Listed below are 12 films with (110) faces together with their work function and density of states near the Fermi level. All values were calculated with PBE using CP2K 2026.2. The calculations were done on structures that had previously been relaxed with PBEsol.

<table>
<tr><th>crystal</th><th>crystal structure</th><th>film</th><th>work function (eV)</th><th>DOS within 0.2 eV of the Fermi level (states/eV per atom)</th></tr>
<tr><td>ZnAlPd(110)</td><td>half-Heusler</td><td>10.4 Å</td><td>4.3</td><td>0.4</td></tr>
<tr><td>TaW3(110)</td><td>Fm-3m</td><td>9.0 Å</td><td>4.7</td><td>0.7</td></tr>
<tr><td>YVRu2(110)</td><td>P4/mmm</td><td>6.5 Å</td><td>3.7</td><td>0.8</td></tr>
<tr><td>AlNiCuRh(110)</td><td>Pmm2</td><td>4.3 Å</td><td>4.9</td><td>1.0</td></tr>
<tr><td>CoNiSiGe(110)</td><td>Pmm2</td><td>4.4 Å</td><td>4.8</td><td>0.9</td></tr>
<tr><td>FeRu2Pb(110)</td><td>Heusler</td><td>4.4 Å</td><td>4.4</td><td>1.5</td></tr>
<tr><td>Li2Hf3Ru5(110)</td><td>–</td><td>11 Å, Li at the surface</td><td>3.9</td><td>0.7</td></tr>
<tr><td>AlNi(110)</td><td>CsCl type</td><td>8.1 Å</td><td>4.7</td><td>0.5</td></tr>
<tr><td>Al5Ni2IrRu2(110)</td><td>P4mm</td><td>8.4 Å</td><td>4.9</td><td>0.6</td></tr>
<tr><td>ZrHfZn(110)</td><td>I4mm</td><td>6.8 Å</td><td>4.2</td><td>1.0</td></tr>
<tr><td>ScVSi4(110)</td><td>F222</td><td>8.3 Å</td><td>3.9</td><td>0.6</td></tr>
<tr><td>AlNi2Cu(110)</td><td>Pmm2</td><td>8.3 Å</td><td>4.8</td><td>0.6</td></tr>
</table>

No clear relation between density of states near the Fermi level and work function is seen in this table. The highest density of states near the Fermi level in the table is found for FeRu2Pb(110) (1.5 states/eV per atom), the lowest for ZnAlPd(110) (0.4 states/eV per atom).